# Calculated mean nearest-neighbour distance and surface energy of films with (11-20) faces

The table below lists the mean nearest-neighbour distance and surface energy of 8 films with (11-20) faces, calculated with PET-OMat-S in UPET.

```
crystal             crystal structure   film  mean nearest-neighbour distance (Å)  surface energy (J/m²)
NbMoN2(11-20)                   P-6m2  8.8 Å                                2.096                   1.45
Y2AlInN4(11-20)                  P3m1  3.6 Å                                2.005                   0.96
Al2Ga3As3P2(11-20)                R3m  6.0 Å                                2.413                   0.70
Al4InP5(11-20)                    R3m  3.9 Å                                2.331                   0.63
NiS(11-20)                        R3m  4.7 Å                                2.193                   0.56
MgGeAsP(11-20)                    R3m  6.0 Å                                2.413                   0.40
Zn5SeS4(11-20)                    R3m  3.8 Å                                2.282                   0.27
GaInSbP(11-20)                    R3m  4.3 Å                                2.472                   0.23
```

There is a general tendency for the mean nearest-neighbour distance to be smaller in crystals whose surface energy is higher, with some departures. Compare Al2Ga3As3P2(11-20) with Zn5SeS4(11-20). The surface energy is 0.70 J/m² for Al2Ga3As3P2(11-20) and 0.27 J/m² for Zn5SeS4(11-20), so it is higher for Al2Ga3As3P2(11-20), yet the mean nearest-neighbour distance of Al2Ga3As3P2(11-20), 2.413 Å, is larger than the 2.282 Å of Zn5SeS4(11-20).